For 8 antimony-doped crystals, the table gives maximum gap near the Fermi level, distance to the site's neighbours and change in volume per atom. The values come from r2SCAN calculations that I run in the unnamed plane-wave code.

```
crystal      crystal structure                                                                defect  max. gap near the Fermi level (eV)  mean distance to neighbours (Å)  change in volume (%)
Al4Bi2O9                  Pbam                                            Sb-doped, cell of 30 atoms                               3.204                             2.11                  −0.5
In4CuAg3Te8                P-4                                            Sb-doped, cell of 32 atoms                               0.364                             2.71                  −0.3
Ga2Ag2Te3S                  C2                                            Sb-doped, cell of 32 atoms                               0.483                             2.69                  −0.1
CaP                      P-62m                                            Sb-doped, cell of 72 atoms                               0.575                             2.58                   0.8
BP                    wurtzite                                            Sb-doped, cell of 72 atoms                               1.162                             2.16                   1.3
HfSiC2                  P6_3mc  Sb-doped, +0.8% biaxial strain in the (0001) plane, cell of 32 atoms                               0.630                             2.17                   1.4
Cd5HgS6                   P3m1                                            Sb-doped, cell of 36 atoms                               0.651                             2.75                   1.8
Mg2PN3                  Cmc2_1                                            Sb-doped, cell of 72 atoms                               3.686                             1.94                   2.1
```

The distance to the site's neighbours ranges from 1.94 Å for Sb-doped Mg2PN3 up to 2.75 Å for Sb-doped Cd5HgS6. The maximum gap near the Fermi level and the distance to the site's neighbours mostly run against each other. A larger maximum gap near the Fermi level usually comes with a smaller distance to the site's neighbours. Sb-doped Cd5HgS6 and Sb-doped Ga2Ag2Te3S go against this: Sb-doped Cd5HgS6 has the larger maximum gap near the Fermi level (0.651 eV against 0.483 eV), yet its distance to the site's neighbours is larger, 2.75 Å against 2.69 Å.